Each row of the table is one of 9 crystals of space group Pmm2 that contain palladium. The columns give the formation energy and volume per atom. All entries were obtained with PET-OMat-S in UPET.

| crystal | formation energy (eV/atom) | volume per atom (Å³) |
|---|---|---|
| Fe2Ni3PdPt2 | -0.1460 | 13.00 |
| Cu5PdSn2 | -0.1038 | 14.79 |
| MnFe2Ni6Pd3 | -0.0865 | 12.39 |
| In4Ni6AuPd | -0.0687 | 16.90 |
| Mn2Co2Ni3Pd | -0.0527 | 11.91 |
| Fe2CoNi3Pd2 | -0.0410 | 12.29 |
| In4Ni6CuPd | -0.0390 | 16.39 |
| In4Ni6AgPd | -0.0292 | 16.89 |
| Fe2Ni3Pd2Ir | -0.0100 | 12.79 |

The largest volume per atom in the table belongs to In4Ni6AuPd, with 16.90 Å³. The smallest belongs to Mn2Co2Ni3Pd, with 11.91 Å³. In this table, the volume per atom does not follow the formation energy in any clear way.